Listed below are 13 point defects in crystals that contain silicon with their density of states near the Fermi level and maximum shift of a host atom, as calculated with PBEsol in VASP.

```
crystal    crystal structure                                                             defect  DOS within 0.4 eV of the Fermi level (states/eV per atom)  max. shift of a host atom (Å)
Si3Ge3C2                 R3m                 Si-on-Ge antisite (next to 4 Si), cell of 32 atoms                                                        0.2                           0.03
W2Si3Ge                 P2/m   Ge-on-Si antisite (next to 1 Ge, 4 Si and 5 W), cell of 24 atoms                                                        0.2                           0.03
Hf3Si2                P4/mbm                                       Si vacancy, cell of 29 atoms                                                        0.7                           0.03
CoNiSi4               P4/mmm                                       Ni vacancy, cell of 23 atoms                                                        0.2                           0.06
Ti3TaSi4                Pmmm                  Ta-on-Si antisite (site 1 of 2), cell of 32 atoms                                                        0.6                           0.11
HfSi2                   Cmcm                                   H interstitial, cell of 31 atoms                                                        0.3                           0.12
Ni2Si                   Pnma                                Ni-on-Si antisite, cell of 24 atoms                                                        0.6                           0.13
YTaCu2Si4               P4mm                                Cu-on-Ta antisite, cell of 32 atoms                                                        0.4                           0.14
PtSi                    Pnma                                Si-on-Pt antisite, cell of 32 atoms                                                        0.3                           0.20
MoSiGe                  I4mm                                   O interstitial, cell of 28 atoms                                                        0.2                           0.22
TiPdSi2               Pmn2_1  Ti-on-Si antisite (next to 4 Pd, 4 Si and 3 Ti), cell of 32 atoms                                                        0.5                           0.32
TaSiC2                P6_3mc         Si-on-C antisite (next to 1 Si and 3 Ta), cell of 32 atoms                                                        0.3                           0.80
Si7Sn                   P3m1                         Si vacancy (site 6 of 7), cell of 31 atoms                                                        0.2                           2.11
```

Between the maximum shift of a host atom and the density of states near the Fermi level, the table revealed no consistent tendency.